# Results for films that contain selenium: mean nearest-neighbour distance and band gap

Using GPAW 26.7.0 with PBEsol, we computed mean nearest-neighbour distance and band gap for 11 films that contain selenium. The values follow.

| crystal | crystal structure | film | mean nearest-neighbour distance (Å) | band gap (eV) |
|---|---|---|---|---|
| RbLiSe(100) | P4/nmm | 6.8 Å | 2.8042 | 1.86 |
| Zn2HgSe3(100) | Imm2 | 6.1 Å | 2.4335 | 1.43 |
| HfTiSeO3(001) | – | 7 Å, Se at the surface | 2.0402 | 1.31 |
| GaAgTeSe(010) | Cc | 8.6 Å | 2.5188 | 1.28 |
| Pb3Se2S(11-20) | P-3m1 | 8.5 Å | 2.7837 | 1.06 |
| Hg2TeSe(110) | Pmc2_1 | 3.9 Å | 2.6364 | 0.95 |
| GaCuSeS(010) | Cc | 15.4 Å | 2.2945 | 0.92 |
| Pb3SeS2(10-10) | P-3m1 | 11.0 Å | 2.7640 | 0.72 |
| PbSe(001) | rock salt | 18.3 Å | 2.9049 | 0.63 |
| TiSe(001) | Pnma | 12.3 Å | 2.5036 | 0.00 |
| PdSe2(010) | Pa-3 | 12.5 Å | 2.4606 | 0.00 |

Here the mean nearest-neighbour distance and the band gap are not clearly related.